The table below lists the Debye temperature, elastic constant C12, elastic constant C44 and lattice parameter a of 8 crystals with the wurtzite structure, calculated with SevenNet-l3i5+D3(BJ) in SevenNet.

| crystal | elastic Debye temperature (K) | C12 (GPa) | C44 (GPa) | a (Å) |
|---|---|---|---|---|
| SiC | 937.6 | 161.8 | 102.9 | 3.071 |
| ZnO | 377.9 | 121.2 | 34.4 | 3.265 |
| AlAs | 332.7 | 57.5 | 24.7 | 4.005 |
| GaAs | 266.3 | 47.9 | 21.9 | 4.008 |
| InAs | 212.1 | 41.4 | 18.7 | 4.323 |
| CdS | 187.5 | 52.4 | 10.8 | 4.148 |
| CdSe | 160.4 | 44.1 | 10.2 | 4.330 |
| CdTe | 137.9 | 36.4 | 9.4 | 4.611 |

The largest lattice parameter a in the table belongs to CdTe (4.611 Å), the smallest to SiC (3.071 Å). As a general tendency, a larger lattice parameter a goes with a lower Debye temperature in this table. Against the tendency, InAs shows a larger lattice parameter a than CdS (4.323 Å vs. 4.148 Å), while its Debye temperature is higher (212.1 K vs. 187.5 K).